Calculations with CHGNet 0.3.0 in the chgnet package provide the density and volume per atom of 13 crystals that contain manganese, which are set out in the table below. It should be kept in mind that the mean atomic mass is determined by the formula and is not an outcome of the calculations.

| crystal | structure | density (g/cm³) | volume per atom (Å³) | mean atomic mass (u) |
|---|---|---|---|---|
| MnN | wurtzite | 5.771 | 9.918 | 34.5 |
| MnCoSi | Pnma | 6.609 | 11.888 | 47.3 |
| MnFe2BiO6 | R3 | 6.536 | 11.981 | 47.2 |
| Mn3Fe3Ge2 | P-6m2 | 8.254 | 12.011 | 59.7 |
| MnCuO2 | P-1 | 5.145 | 12.142 | 37.6 |
| Na2MnFeF6 | C2/m | 3.553 | 12.655 | 27.1 |
| MnCoNi3Pd3 | P-4m2 | 9.755 | 12.963 | 76.2 |
| MnBiO3 | R3m | 7.961 | 13.013 | 62.4 |
| Sr2ZrMnO6 | P4/mmm | 5.198 | 13.333 | 41.7 |
| MnAlRu2 | Heusler | 8.825 | 13.362 | 71.0 |
| Zr3Mn8Si | P3m1 | 7.495 | 13.686 | 61.8 |
| Mn2CoAu | P4/mmm | 10.797 | 14.064 | 91.4 |
| HfMn6Sn6 | P6/mmm | 8.967 | 17.383 | 93.9 |

Of all the crystals listed, HfMn6Sn6 shows the largest volume per atom (17.383 Å³), while the smallest volume per atom belongs to MnN (9.918 Å³). On the whole, crystals with a higher mean atomic mass also tend to have a larger volume per atom, although the tendency is not without exceptions. The comparison between MnCoSi and Na2MnFeF6 does not fit this picture. The mean atomic mass of MnCoSi is 47.3 u, higher than the 27.1 u of Na2MnFeF6, but the volume per atom of MnCoSi is smaller, at 11.888 Å³ compared with 12.655 Å³.